Here you will find 9 films that contain zinc with their ionisation energy, electron affinity and band gap, each value calculated using r2SCAN as implemented in the unnamed code. The crystal structures were relaxed beforehand with PBE, a different method from the one used for the values here.

```
crystal            crystal structure                     film  ionisation energy (eV)  electron affinity (eV)  band gap (eV)
MgZn3Se2S2(11-20)               P3m1                    4.0 Å                   6.411                     3.1           3.34
Zn3GeO4(11-20)                   R3m                    8.5 Å                   5.751                     4.5           1.28
MgZnCdO3(11-20)                 P3m1                    4.7 Å                   5.560                     4.1           1.51
Zn4CdO5(10-10)                     –  14 Å, Cd at the surface                   5.100                     4.3           0.79
Mg2ZnCdO4(010)                    Cm                    6.7 Å                   5.947                     3.8           2.19
MgZn2O3(010)                       –  15 Å, Zn at the surface                   6.331                     4.3           2.02
Zn3CdS4(11-20)                  P3m1                    9.8 Å                   6.393                     3.8           2.62
MgZn3O4(11-20)                  R-3m                    7.6 Å                   5.001                     4.4           0.59
ZnS(10-10)                    P6_3mc                    6.7 Å                   6.191                     3.6           2.60
```

The ionisation energy spans a range from 5.001 eV for MgZn3O4(11-20) up to 6.411 eV for MgZn3Se2S2(11-20), which mark the lowest and highest values in the set. Crystals with a higher ionisation energy tend to have a larger band gap as well, though the trend has exceptions. A case that breaks the pattern is Zn3GeO4(11-20). Its ionisation energy of 5.751 eV is higher than the 5.560 eV of MgZnCdO3(11-20), and yet its band gap, at 1.28 eV, is smaller than the 1.51 eV of MgZnCdO3(11-20). The 3 crystals that contain sulfur have a mean ionisation energy of 6.332 eV. The others average 5.615 eV.